A table of distance to the site's neighbours, density of states near the Fermi level and change in volume per atom for point defects in crystals that contain bismuth

In this example we computed the distance to the site's neighbours, density of states near the Fermi level and change in volume per atom of 8 point defects in crystals that contain bismuth. Every calculation used PBE and was run in the unnamed plane-wave code.

| crystal | crystal structure | defect | mean distance to neighbours (Å) | DOS within 0.4 eV of the Fermi level (states/eV per atom) | change in volume (%) |
|---|---|---|---|---|---|
| Y2BiO2 | I4/mmm | 25% S | 2.5042 | 0.172 | 10.34 |
| Ga4Bi3As | Amm2 | Se-doped, cell of 32 atoms | 2.7220 | 0.170 | 1.26 |
| NaBi | P4/mmm | Ti-doped, cell of 32 atoms | 3.3203 | 0.404 | 0.22 |
| AlAg6Bi | Pmm2 | Zn-doped, cell of 32 atoms | 2.9556 | 0.273 | -0.14 |
| PdBi2 | C2/m | 4.17% Sn | 2.8396 | 0.450 | -0.56 |
| La4BiSb | I4mm | Si-doped, cell of 30 atoms | 3.2769 | 1.216 | -0.89 |
| In3TlBi3Sb | Amm2 | 8.33% Zn | 2.9556 | 0.435 | -1.16 |
| Ca3TiBi2C | P-6m2 | Ge-doped, cell of 28 atoms | 3.4569 | 0.702 | -1.49 |

The change in volume per atom and the density of states near the Fermi level tended to move in opposite directions. Crystals whose change in volume per atom was larger mostly had a density of states near the Fermi level that was lower. The trend breaks for Y2BiO2 with 25% S and Se-doped Ga4Bi3As. Although the change in volume per atom of Y2BiO2 with 25% S is larger (10.34 %, compared with 1.26 % for Se-doped Ga4Bi3As), the density of states near the Fermi level of Y2BiO2 with 25% S is higher (0.172 states/eV per atom, compared with 0.170 states/eV per atom). The change in volume per atom was largest for Y2BiO2 with 25% S at 10.34 % and smallest for Ge-doped Ca3TiBi2C at -1.49 %.